In what follows, 14 films that contain indium are compared by their ionisation energy, mean nearest-neighbour distance, surface energy and band gap, all calculated with PBEsol in Quantum ESPRESSO.

```
crystal	crystal structure	film	ionisation energy (eV)	mean nearest-neighbour distance (Å)	surface energy (J/m²)	band gap (eV)
InS(001)	Pnnm	3.9 Å	5.564	2.52	0.19	1.4
In2CdSe4(101)	I-42m	10.4 Å	5.706	2.54	0.49	1.0
Al2GaIn2As5(010)	Cm	4.1 Å	5.349	2.45	0.55	1.6
AlIn5As6(010)	Cm	19.2 Å	4.909	2.56	0.55	0.5
GaInCu2O4(10-10)	P-3m1	13.6 Å	5.048	1.89	0.58	0.4
AlIn2As3(100)	I-4m2	8.4 Å	5.014	2.54	0.61	1.0
AlInAs2(100)	Pmn2_1	8.3 Å	5.188	2.49	0.64	1.1
Ga3In2P5(11-20)	R3m	5.9 Å	5.336	2.39	0.79	0.4
AlGa2In2P5(010)	Imm2	7.9 Å	5.282	2.38	0.80	1.1
In2Si2O7(110)	C2/m	10.4 Å	7.321	1.72	0.91	2.3
AlInCu2O4(010)	C2/m	4.6 Å	4.706	1.84	1.09	0.4
AlGa3In2N6(10-10)	P31m	14.8 Å	5.484	1.94	1.60	1.2
AlGaInN3(001)	P2_1	9.8 Å	6.133	1.90	2.02	1.6
Sc3InN4(010)	C2/m	6.4 Å	4.197	2.08	2.39	1.0
```

The ionisation energy ranges from 4.197 eV for Sc3InN4(010) to 7.321 eV for In2Si2O7(110). A higher ionisation energy is, for the most part, accompanied by a larger band gap. One exception is GaInCu2O4(10-10): its ionisation energy is higher than that of Sc3InN4(010) (5.048 eV against 4.197 eV), yet its band gap, 0.4 eV, is smaller than that of Sc3InN4(010), 1.0 eV. Al2GaIn2As5(010) and Ga3In2P5(11-20) have nearly the same ionisation energy (5.349 eV and 5.336 eV) but clearly different band gaps (1.6 eV and 0.4 eV).